The table lists the formation energy, density and mean nearest-neighbour distance of 12 crystals of space group P2_1/c that contain oxygen, calculated with PBE in VASP 6.6.1.

<table>
<tr><th>crystal</th><th>formation energy (eV/atom)</th><th>density (g/cm³)</th><th>mean nearest-neighbour distance (Å)</th></tr>
<tr><td>Mg3P2O8</td><td>-2.66</td><td>2.66</td><td>1.6553</td></tr>
<tr><td>SnPO3</td><td>-1.80</td><td>3.09</td><td>1.6682</td></tr>
<tr><td>GeTe2O6</td><td>-1.24</td><td>4.94</td><td>1.9115</td></tr>
<tr><td>Ba2As2O5</td><td>-2.08</td><td>5.04</td><td>1.9969</td></tr>
<tr><td>TeSeO6</td><td>-0.45</td><td>5.53</td><td>1.8474</td></tr>
<tr><td>Ba2Sb2O5</td><td>-2.07</td><td>5.97</td><td>2.1466</td></tr>
<tr><td>NbInO4</td><td>-2.12</td><td>6.42</td><td>2.0152</td></tr>
<tr><td>WO3</td><td>-2.17</td><td>6.71</td><td>1.8141</td></tr>
<tr><td>La2LuYO6</td><td>-3.54</td><td>7.02</td><td>2.2510</td></tr>
<tr><td>Ba2Bi2O5</td><td>-1.94</td><td>7.22</td><td>2.2343</td></tr>
<tr><td>HfNbO4</td><td>-2.98</td><td>7.50</td><td>2.0579</td></tr>
<tr><td>TaAsO</td><td>-1.24</td><td>9.54</td><td>2.2223</td></tr>
</table>

No clear trend links density and formation energy across these crystals. In the series Ba2As2O5 -2.08 eV/atom, Ba2Sb2O5 -2.07 eV/atom, Ba2Bi2O5 -1.94 eV/atom, one element moves down its group, and the formation energy rises at each step.